The following 11 films with (11-20) faces are listed with their density of states near the Fermi level, surface energy, work function and mean nearest-neighbour distance, as calculated with r2SCAN in the program VASP 6.6.1.

```
crystal,crystal structure,film,DOS within 0.2 eV of the Fermi level (states/eV per atom),surface energy (J/m²),work function (eV),mean nearest-neighbour distance (Å)
NbVC(11-20),P3m1,6.0 Å,0.86,3.30,3.3,2.02
MgZr(11-20),R-3m,9.1 Å,0.85,1.41,3.3,2.96
TaWN2(11-20),P-6m2,4.3 Å,0.69,2.69,4.0,2.10
InNi3Bi(11-20),P-6m2,4.3 Å,0.84,0.76,4.2,2.51
TaMoC2(11-20),P-6m2,4.4 Å,0.57,3.17,4.2,2.09
AgRu(11-20),R-3m,8.1 Å,1.24,1.57,4.3,2.59
HfB2(11-20),P6/mmm,9.4 Å,0.44,3.80,4.3,2.01
Al4CuRu(11-20),R-3m,8.1 Å,0.43,1.48,4.5,2.45
WN(11-20),WC type,5.7 Å,0.24,1.82,4.6,2.11
In2AsP(11-20),R-3m,3.9 Å,0.21,0.48,4.7,2.54
MoB2(11-20),P6/mmm,4.5 Å,0.57,2.32,5.2,1.94
```

A similar density of states near the Fermi level does not guarantee a similar work function. MgZr(11-20) (0.85 states/eV per atom) and InNi3Bi(11-20) (0.84 states/eV per atom) are close in density of states near the Fermi level, yet their work function is 3.3 eV and 4.2 eV. Crystals with a higher density of states near the Fermi level tend to have a smaller work function. The trend does not hold everywhere. Compared with TaWN2(11-20), AgRu(11-20) has a higher density of states near the Fermi level (1.24 states/eV per atom against 0.69 states/eV per atom), but its work function is larger (4.3 eV against 4.0 eV). MoB2(11-20) and Al4CuRu(11-20) also go against the trend. MoB2(11-20) has the higher density of states near the Fermi level of the two, 0.57 states/eV per atom against 0.43 states/eV per atom, and still its work function is larger, with 5.2 eV for MoB2(11-20) and 4.5 eV for Al4CuRu(11-20).